The density and band gap of some crystals that contain fluorine

The table lists the density and band gap of 13 crystals that contain fluorine. All values were calculated with PBE in VASP.

```json
[
  {"crystal": "NaF", "structure": "Pm-3n", "density (g/cm³)": 1.7, "band gap (eV)": 5.14},
  {"crystal": "Sc2H3F3", "structure": "P-4m2", "density (g/cm³)": 2.0, "band gap (eV)": 3.30},
  {"crystal": "Na3SF", "structure": "R-3c", "density (g/cm³)": 2.2, "band gap (eV)": 2.43},
  {"crystal": "Na6HF5", "structure": "P-3m1", "density (g/cm³)": 2.5, "band gap (eV)": 3.35},
  {"crystal": "BF", "structure": "P4/mmm", "density (g/cm³)": 3.0, "band gap (eV)": 0.47},
  {"crystal": "MgF2", "structure": "rutile", "density (g/cm³)": 3.1, "band gap (eV)": 6.82},
  {"crystal": "WCl3F2", "structure": "P3m1", "density (g/cm³)": 4.7, "band gap (eV)": 0.00},
  {"crystal": "BaAgF3", "structure": "cubic perovskite", "density (g/cm³)": 5.3, "band gap (eV)": 0.26},
  {"crystal": "Zn2F", "structure": "P6/mmm", "density (g/cm³)": 5.3, "band gap (eV)": 0.00},
  {"crystal": "Ge4F", "structure": "P6/mmm", "density (g/cm³)": 5.3, "band gap (eV)": 0.00},
  {"crystal": "Sn2F3", "structure": "R-3c", "density (g/cm³)": 5.4, "band gap (eV)": 0.00},
  {"crystal": "TaAl2F", "structure": "P4/mmm", "density (g/cm³)": 5.6, "band gap (eV)": 0.00},
  {"crystal": "Bi3F", "structure": "Im-3m", "density (g/cm³)": 8.8, "band gap (eV)": 0.00}
]
```

Crystals with a larger band gap mostly have a lower density. This is a trend, not a strict rule. An exception is MgF2. Its band gap is larger than that of Sc2H3F3, at 6.82 eV against 3.30 eV. Its density is higher, though, at 3.1 g/cm³ against 2.0 g/cm³. The mean band gap is 3.64 eV for the 3 crystals that contain sodium. It is 1.08 eV for the other crystals.